Crystals that contain indium: density of states near the Fermi level and Fermi velocity

This table holds density of states near the Fermi level and Fermi velocity for 17 crystals that contain indium. The calculations used r2SCAN as implemented in VASP 6.6.1. Before the calculations, the structures were relaxed with PBE. Unlike the other columns, the mean atomic mass follows directly from the formula.

| crystal | structure | mean atomic mass (u) | DOS within 0.2 eV of the Fermi level (states/eV per atom) | mean Fermi velocity (×10⁵ m/s) |
|---|---|---|---|---|
| InAuTeSe | R3m | 129.6 | 0.201 | 4.41 |
| In2SeN | R-3m | 80.7 | 0.242 | 9.62 |
| AlInSbN | Cm | 69.4 | 0.269 | 5.30 |
| InPdSn | P3m1 | 113.3 | 0.349 | 8.83 |
| In2TeN | R-3m | 92.8 | 0.361 | 7.42 |
| InCd3 | R-3m | 113.0 | 0.362 | 10.47 |
| InCuO2 | P3m1 | 52.6 | 0.425 | 1.88 |
| AlIn3 | P-6m2 | 92.9 | 0.440 | 11.57 |
| InAu2Sn | F-43m | 156.9 | 0.466 | 11.67 |
| InSi | rock salt | 71.5 | 0.477 | 12.52 |
| InSi | CsCl type | 71.5 | 0.490 | 13.56 |
| GaIn | I-4m2 | 92.3 | 0.502 | 13.16 |
| InCoCu | P3m1 | 79.1 | 0.528 | 4.89 |
| GaInSb2 | R-3m | 107.0 | 0.578 | 8.82 |
| GaInBi2 | R-3m | 150.6 | 0.595 | 9.43 |
| InAuSb2 | R3m | 138.8 | 0.624 | 6.05 |
| InSi | zinc blende | 71.5 | 0.684 | 6.96 |

Sorted by density of states near the Fermi level, the crystals show no clear pattern in Fermi velocity. Across the table, the Fermi velocity ranges from 1.88 ×10⁵ m/s for InCuO2 to 13.56 ×10⁵ m/s for InSi (CsCl type).